**Maximum zone-centre phonon frequency without LO shift and Debye temperature in a set of crystals of space group Imm2**

We calculated the maximum zone-centre phonon frequency without LO shift and Debye temperature of 18 crystals of space group Imm2 with LDA, using CP2K. The results are summarized in the table. Unlike the other columns, the mean atomic mass is taken from the formula, not calculated.

```
crystal,mean atomic mass (u),"max. phonon at Γ, no LO shift (cm⁻¹)",elastic Debye temperature (K)
Al3PN2,23.3,663.20,750
GaB2P3,30.7,754.45,746
Al3As2P,43.6,425.31,435
Si2Ge2SnC,55.4,792.64,468
Si3GeSn2,65.7,443.80,357
Al3Sb2As,66.6,350.01,322
In4BAsP4,66.9,512.46,294
Si3Ge5Sn2,68.5,400.15,372
AlIn4AsP4,68.5,406.56,313
Si2Ge2PbC,70.1,822.63,401
Al2GaSb2As,73.7,354.12,307
In3AsP2,80.2,331.90,280
In3As2P,87.5,315.14,260
Al2InSb3,89.0,315.63,258
In3Sb2P,103.2,310.60,227
ZnCd2Te3,112.2,185.45,185
Cd2HgTe2S,118.8,244.52,163
ZnHg2Te3,141.6,183.31,163
```

On the whole, the mean atomic mass and the Debye temperature move in opposite directions: a higher mean atomic mass mostly goes with a lower Debye temperature. One exception is Si2Ge2PbC. Its mean atomic mass of 70.1 u is higher than the 66.6 u of Al3Sb2As, but its Debye temperature, 401 K, is higher than that of Al3Sb2As, 322 K. Of the crystals listed, 3 contain tellurium. Their mean Debye temperature is 170 K, compared with 386 K for the others.

These results say nothing about whether each crystal can actually be made. Some are known only from calculations.